# Point defects in crystals that contain cobalt: calculated density of states near the Fermi level and maximum atomic spin moment

We calculated the density of states near the Fermi level and maximum atomic spin moment of 12 point defects in crystals that contain cobalt with PBEsol, using Quantum ESPRESSO 7.5, and the results are collected in the table.

```
crystal     crystal structure                                                defect  DOS within 0.4 eV of the Fermi level (states/eV per atom)  max. spin moment of an atom (μB)
MnCoNi6                P4/mmm  Ni vacancy (next to 4 Co and 8 Ni), cell of 31 atoms                                                        1.1                             3.175
CoNi3PdPt3              P-4m2                                              16.7% Cu                                                        1.2                             1.990
CoCuPt                   P3m1                                                25% Ru                                                        1.0                             1.866
Co5Ir3                   Fmm2     16.7% Au, −3.6% biaxial strain in the (100) plane                                                        1.1                             1.786
Co                        hcp    6.25% Ag, −1.2% biaxial strain in the (0001) plane                                                        0.9                             1.695
TiCo2Sn               Heusler                                                25% Ni                                                        0.7                             1.155
TaCo2                P6_3/mmc                                              12.5% Fe                                                        1.3                             1.103
Zn11Co2                 I-43m     Co-on-Zn antisite (site 1 of 3), cell of 26 atoms                                                        0.5                             0.906
AlCo                  WC type                            Ru-doped, cell of 36 atoms                                                        0.7                             0.819
HfCoNiSi2                C2/m                   Co-on-Hf antisite, cell of 30 atoms                                                        0.7                             0.679
Al3CoPtRu                P4mm                            Au-doped, cell of 24 atoms                                                        0.4                             0.622
Al4CoNiRu2               R-3m                            Mn-doped, cell of 32 atoms                                                        0.3                             0.001
```

On the whole, crystals with a larger maximum atomic spin moment also have a higher density of states near the Fermi level, though the pattern is not without exceptions. CoCuPt with 25% Ru does not fit this tendency: its maximum atomic spin moment is larger than that of TaCo2 with 12.5% Fe (1.866 μB against 1.103 μB), yet its density of states near the Fermi level is lower (1.0 states/eV per atom against 1.3 states/eV per atom). The Co-on-Zn antisite in Zn11Co2 and the Co-on-Hf antisite in HfCoNiSi2 also fail to follow the pattern. The values 0.906 μB and 0.679 μB give the Co-on-Zn antisite in Zn11Co2 the larger maximum atomic spin moment, but the Co-on-Zn antisite in Zn11Co2 reaches a density of states near the Fermi level of 0.5 states/eV per atom, which is lower than the 0.7 states/eV per atom of the Co-on-Hf antisite in HfCoNiSi2. The maximum atomic spin moment spans from 0.001 μB for Mn-doped Al4CoNiRu2 up to 3.175 μB for the Ni vacancy in MnCoNi6.